### Computed band gap, mean nearest-neighbour distance and density, crystals of four elements

We calculate the band gap, mean nearest-neighbour distance and density of 13 crystals of four elements with AM05, using SIESTA 5.4.2, and collect the results in the table below. We take the mean atomic mass from the formula, not from the calculations.

| crystal | structure | band gap (eV) | mean atomic mass (u) | mean nearest-neighbour distance (Å) | density (g/cm³) |
|---|---|---|---|---|---|
| Li2NbBiO6 | Amm2 | 0.0 | 41.18 | 1.94 | 4.4 |
| SrAg4TeC | R3m | 0.0 | 94.10 | 2.61 | 7.6 |
| Cs2InCuBr6 | Fm-3m | 0.0 | 92.36 | 2.87 | 5.0 |
| Ni3PtSi2Ge2 | Pm | 0.0 | 71.57 | 2.33 | 9.0 |
| Al6CoNi3Rh2 | Pmm2 | 0.0 | 50.23 | 2.49 | 6.8 |
| AlAgPtRu | F-43m | 0.0 | 107.75 | 2.67 | 12.2 |
| Ba2LaTaO6 | P4/mmm | 0.0 | 69.05 | 2.27 | 7.0 |
| Al3GaSb2As2 | Pm | 0.2 | 68.00 | 2.54 | 4.3 |
| Ga4SbAsP2 | Pm | 0.3 | 67.19 | 2.43 | 4.8 |
| CsPbICl2 | P4/mmm | 1.5 | 107.58 | 3.16 | 4.3 |
| CaTi2PbO6 | P4/mmm | 1.9 | 43.90 | 2.09 | 6.2 |
| ZrSiGe2O8 | P3m1 | 2.8 | 32.71 | 1.71 | 2.4 |
| LaB2ClO4 | P-1 | 4.4 | 32.50 | 1.67 | 4.0 |

Crystals with a higher density mostly have a smaller band gap. Compare CaTi2PbO6 with Li2NbBiO6: CaTi2PbO6 has the higher density, 6.2 g/cm³ against 4.4 g/cm³, while its band gap of 1.9 eV is larger than the 0.0 eV of Li2NbBiO6. For the 3 crystals that contain aluminium, the mean density is 7.8 g/cm³. For all others it is 5.5 g/cm³. Measured band gaps are usually larger than those from AM05.